## Films that contain oxygen: work function, density of states near the Fermi level and maximum atomic spin moment

Listed here are 7 films that contain oxygen with their work function, density of states near the Fermi level and maximum atomic spin moment. The values come from calculations with PBEsol, run in SIESTA. All structures were first relaxed with r2SCAN.

\begin{tabular}{lrrrrr}
\hline
crystal & crystal structure & film & work function (eV) & DOS within 0.2 eV of the Fermi level (states/eV per atom) & max. spin moment of an atom (μB) \\
\hline
VO2(101) & P4\_2/mnm & 7.2 Å & 4.69 & 0.27 & 1.65 \\
TiFeO3(0001) & R-3 & 9.2 Å & 3.95 & 0.48 & 3.60 \\
Sr2VO4(001) & I4/mmm & 18.8 Å & 1.34 & 0.34 & 0.76 \\
Ba2FeBiO6(110) & Fm-3m & 11.7 Å & 4.23 & 0.06 & 2.61 \\
NbCrO4(100) & I-4m2 & 5.8 Å & 4.62 & 0.27 & 2.63 \\
Sr2FeO3(010) & Immm & 7.6 Å & 1.81 & 0.60 & 3.26 \\
La2CoCuO6(11-20) & R-3 & 8.2 Å & 5.19 & 0.63 & 2.03 \\
\hline
\end{tabular}

In this set the work function is largest for La2CoCuO6(11-20) (5.19 eV) and smallest for Sr2VO4(001) (1.34 eV). The work function gives little guide to the maximum atomic spin moment here.